Using VASP with SCAN, the band gaps were calculated for 10 crystals of three elements. The table below shows what came out. These calculations did not relax the structures themselves. The structures had already been relaxed with PBEsol. The mean atomic mass is given for reference. It follows from the formula and is not something the calculations produce.

| crystal | mean atomic mass (u) | band gap (eV) |
|---|---|---|
| ZnSnTe2 (R-3m) | 109.82 | 0.000 |
| Sn2Se6C (C222) | 80.36 | 0.000 |
| CaPd2Ge2 (I4/mmm) | 79.64 | 0.000 |
| Hf2TiC3 (P2/m) | 73.48 | 0.000 |
| NaLaPd10 (P6/mmm) | 102.18 | 0.000 |
| In5AgS8 (F-43m) | 67.03 | 0.434 |
| InCuO2 (R-3m) | 52.59 | 0.641 |
| MgGeAs2 (Pna2_1) | 61.69 | 1.155 |
| CuScO2 (R-3m) | 35.12 | 2.503 |
| HfTiO4 (P2/c) | 48.39 | 3.301 |

The 3 crystals that contain oxygen have a mean band gap of 2.148 eV, while the rest have a mean of 0.227 eV. There is a tendency in the table: where the mean atomic mass is higher, the band gap is usually smaller. It is a tendency, not a strict law, so some crystals may not follow it. MgGeAs2 does not follow this pattern. Its mean atomic mass of 61.69 u is higher than the 52.59 u of InCuO2, yet its band gap, 1.155 eV, is larger than that of InCuO2 (0.641 eV).